# Crystals of space group C2 that contain germanium: calculated Young's modulus and volume per atom

The table lists the Young's modulus and volume per atom of 8 crystals of space group C2 that contain germanium, calculated with PET-OMat-S in UPET.

| crystal | Young's modulus (GPa) | volume per atom (Å³) |
|---|---|---|
| Ba4Si7Ge | 69 | 26.2 |
| Si3Ge5Pb2 | 83 | 25.7 |
| BeCu2GeTe2Se2 | 71 | 23.4 |
| Zn2Ge2SbP3 | 100 | 22.5 |
| Zr3HfSi6Ge2 | 197 | 17.0 |
| TiTa3Si6Ge2 | 273 | 15.0 |
| TiNbSi3Ge | 257 | 15.0 |
| Ti2TaVSi6Ge2 | 264 | 14.4 |

In general, the volume per atom is smaller where the Young's modulus is higher. Si3Ge5Pb2 and BeCu2GeTe2Se2 are one exception to this tendency: Si3Ge5Pb2 has the higher Young's modulus (83 GPa against 71 GPa), yet its volume per atom is larger (25.7 Å³ against 23.4 Å³). For the 3 crystals that contain titanium, the mean Young's modulus is 265 GPa, against 104 GPa for the rest. Of all entries, TiTa3Si6Ge2 has the highest Young's modulus (273 GPa) and Ba4Si7Ge the lowest Young's modulus (69 GPa).